Values of formation energy and band gap for crystals of space group Cc

The following 15 crystals of space group Cc are shown with formation energy and band gap. The calculations used PBEsol and were run in VASP 6.6.1.

| crystal | formation energy (eV/atom) | band gap (eV) |
|---|---|---|
| SiGe5P8 | 0.1185 | 0.2 |
| AlTlAsP | -0.1505 | 0.4 |
| Sc2Al2GaSb5 | -0.1877 | 0.7 |
| Ga2Te3 | -0.2711 | 0.6 |
| Ga3AlAs4 | -0.3325 | 0.6 |
| ZnCd2Te3 | -0.3814 | 0.8 |
| Zn4Te3S | -0.4554 | 0.9 |
| LiPSe2 | -0.5270 | 0.5 |
| Al3GaP4 | -0.5297 | 1.5 |
| In2SeS2 | -0.5320 | 0.0 |
| ZnSiS3 | -0.6692 | 2.5 |
| MgCd2Se3 | -0.7761 | 1.1 |
| TaNbB2 | -0.8620 | 0.0 |
| AlAsN2O | -0.9087 | 3.2 |
| VCoAsO6 | -1.5479 | 0.2 |

No clear link between formation energy and band gap appears in these data.